Calculated density and volume per atom for crystals of space group P-6m2

The table lists density and volume per atom for 11 crystals of space group P-6m2. All values were calculated with PBEsol in Quantum ESPRESSO.

| crystal | density (g/cm³) | volume per atom (Å³) |
|---|---|---|
| ZrNb2RuN4 | 8.513 | 10.59 |
| Cu3Ru | 10.062 | 12.04 |
| V6SiGe | 6.471 | 13.03 |
| Al5CuRu4 | 7.306 | 13.70 |
| Li6ZnCu | 2.297 | 15.42 |
| Ti7V | 4.920 | 16.28 |
| Ga5Cd | 6.914 | 18.45 |
| Y4P2S3 | 3.977 | 23.83 |
| La2Sc2Si3 | 3.822 | 28.05 |
| Mg2SbBr | 3.525 | 29.48 |
| K10BrN3 | 1.735 | 35.07 |

The trend is negative. A larger volume per atom usually comes with a lower density. The trend fails for Y4P2S3 and Li6ZnCu. By volume per atom, Y4P2S3 is ahead: 23.83 Å³ against 15.42 Å³. By density, the result is higher for Y4P2S3: 3.977 g/cm³ against 2.297 g/cm³. Y4P2S3 is the denser crystal. Its volume per atom is larger than that of Li6ZnCu. The cause is atomic mass. Y4P2S3 averages 57.1 u per atom, Li6ZnCu only 21.3 u. Density follows from mean atomic mass over volume per atom. Mean density: 8.627 g/cm³ for the 3 crystals that contain ruthenium, 4.208 g/cm³ for all others. No crystal here exceeds Cu3Ru in density, at 10.062 g/cm³. None falls below K10BrN3, at 1.735 g/cm³.